# Degree of spin polarisation near the Fermi level, maximum atomic spin moment and density of states near the Fermi level of crystals that contain titanium

The values in the table are computed ones: the degree of spin polarisation near the Fermi level, maximum atomic spin moment and density of states near the Fermi level of 7 crystals that contain titanium, from PW91 runs in SIESTA. The crystal structures were relaxed beforehand with PBEsol, a different method from the one used for these values.

| crystal | structure | degree of spin polarisation (%) | max. spin moment of an atom (μB) | DOS within 0.2 eV of the Fermi level (states/eV per atom) |
|---|---|---|---|---|
| TiNbO4 | P-4m2 | 86.68 | 0.5 | 0.69 |
| TiVSi | half-Heusler | 21.41 | 2.7 | 0.98 |
| TiBO3 | R-3c | 100.00 | 0.9 | 0.61 |
| BaTiFe2O6 | P4/mmm | 16.30 | 2.5 | 0.69 |
| TiCo2Cu | P3m1 | 30.26 | 1.6 | 0.89 |
| BaTi3O6 | P4/mmm | 56.27 | 1.5 | 0.34 |
| TiV2RuO6 | R3 | 94.63 | 1.7 | 0.41 |

The maximum atomic spin moment spans the range from 0.5 μB for TiNbO4 to 2.7 μB for TiVSi. Most crystals with a higher degree of spin polarisation near the Fermi level show a smaller maximum atomic spin moment, but this holds as a tendency rather than a rule. An example that breaks the trend is TiV2RuO6, which has a higher degree of spin polarisation near the Fermi level than BaTi3O6 (94.63 % and 56.27 %) but a maximum atomic spin moment that is larger (1.7 μB and 1.5 μB).